**Calculated density of states near the Fermi level, distance to the site's neighbours and change in volume per atom of point defects in crystals that contain barium**

This table collects calculated density of states near the Fermi level, distance to the site's neighbours and change in volume per atom for 8 point defects in crystals that contain barium. The calculations were carried out in the unnamed code with HSE06.

```
crystal	crystal structure	defect	DOS within 0.4 eV of the Fermi level (states/eV per atom)	mean distance to neighbours (Å)	change in volume (%)
BaSi2	CdI2 type	11.1% Na	0.207	3.29	-0.8
Ba6NO3F2	C2/m	La-doped, cell of 36 atoms	0.213	2.58	-1.3
BaZnPdSb2	P4/nmm	Bi-doped, cell of 30 atoms	0.223	2.83	0.6
Ba2MgGa7	P-4m2	10% La	0.234	3.49	-0.9
BaCo2Ge2	I4/mmm	10% Zn	0.293	2.43	1.7
BaAg2Ge2	I4/mmm	25% Ga	0.314	2.71	0.7
Ba5Ga5Sn	P-6m2	Sr-doped, cell of 33 atoms	0.321	3.56	-0.7
BaRuO3	R-3m	Bi-doped, cell of 30 atoms	0.326	2.16	5.6
```

- The density of states near the Fermi level ranges from 0.207 states/eV per atom for BaSi2 with 11.1% Na up to 0.326 states/eV per atom for Bi-doped BaRuO3.
- On the whole, crystals with a larger change in volume per atom also have a higher density of states near the Fermi level, although the pattern is not perfect.
- BaCo2Ge2 with 10% Zn and Sr-doped Ba5Ga5Sn are a case where the tendency fails, since BaCo2Ge2 with 10% Zn has the larger change in volume per atom (1.7 % compared with -0.7 %) but a density of states near the Fermi level that is lower (0.293 states/eV per atom compared with 0.321 states/eV per atom).